# Crystals of space group P6_3mc that contain arsenic: density and lattice parameter a

So far, 8 crystals of space group P6_3mc that contain arsenic have been calculated with PET-MAD-S 1.6 in UPET, and their density and lattice parameter a are listed in the table. Mean atomic masses were taken from the formulas, not from the calculations.

\begin{tabular}{lrrr}
\hline
crystal & density (g/cm³) & mean atomic mass (u) & a (Å) \\
\hline
MgAuAs & 8.5 & 98.7 & 4.2966 \\
GaIn2As3 & 5.5 & 87.4 & 4.2022 \\
CsSnAs & 5.0 & 108.8 & 4.2322 \\
Ga3As2P & 4.9 & 65.0 & 3.9440 \\
AlGa2As3 & 4.7 & 65.2 & 3.9998 \\
RbSnAs & 4.6 & 93.0 & 4.1851 \\
KSnAs & 4.1 & 77.6 & 4.1481 \\
Al5AsC3 & 3.3 & 27.3 & 3.4492 \\
\hline
\end{tabular}

Crystals with a higher mean atomic mass mostly have a larger lattice parameter a as well, though not in every case. Against this trend, CsSnAs has a higher mean atomic mass than MgAuAs (108.8 u and 98.7 u), but its lattice parameter a of 4.2322 Å is smaller than the 4.2966 Å of MgAuAs. With one element moving down its group, the lattice parameter a rises throughout: KSnAs 4.1481 Å, RbSnAs 4.1851 Å, CsSnAs 4.2322 Å.